Debye temperature, mean nearest-neighbour distance, shear modulus and maximum zone-centre phonon frequency without LO shift of crystals that contain rhenium

The Debye temperature, mean nearest-neighbour distance, shear modulus and maximum zone-centre phonon frequency without LO shift tabulated here were calculated for 13 crystals that contain rhenium. The calculations used PET-OMAD-S and were run in UPET 0.3.1.

```
crystal,elastic Debye temperature (K),mean nearest-neighbour distance (Å),shear modulus (GPa),"max. phonon at Γ, no LO shift (cm⁻¹)"
ReW2O9 (P-3m1),581,1.88,124.28,1003
ReWO6 (Cmmm),558,1.88,112.38,986
ReMoO6 (P6/mmm),609,1.88,108.75,965
NaReO4 (I4_1/a),211,1.87,12.62,961
ReO3 (ReO3 type),595,1.87,132.89,710
TaReWP3 (Cm),412,2.43,112.79,433
ReTeS (F-43m),250,2.49,39.17,427
NbReSi4 (C2/m),585,2.62,143.64,402
TiVRe (Imma),322,2.65,58.88,396
TaVRe (Imma),303,2.66,76.13,394
TiTaRe2 (Pmmm),313,2.68,88.28,315
TiRe (CsCl type),319,2.67,72.30,278
ReMo (CsCl type),325,2.69,89.14,80
```

At 609 K, the Debye temperature of ReMoO6 exceeds that of every other entry, and at 211 K, the Debye temperature of NaReO4 is below all the rest. The Debye temperature and the shear modulus broadly rise together: entries whose Debye temperature is higher mostly have a shear modulus that is higher too. One departure from the trend involves ReMoO6 and ReW2O9. The Debye temperature is 609 K for ReMoO6 and 581 K for ReW2O9, whereas the shear modulus is 108.75 GPa and 124.28 GPa respectively, so the shear modulus of ReMoO6 is lower despite its higher Debye temperature.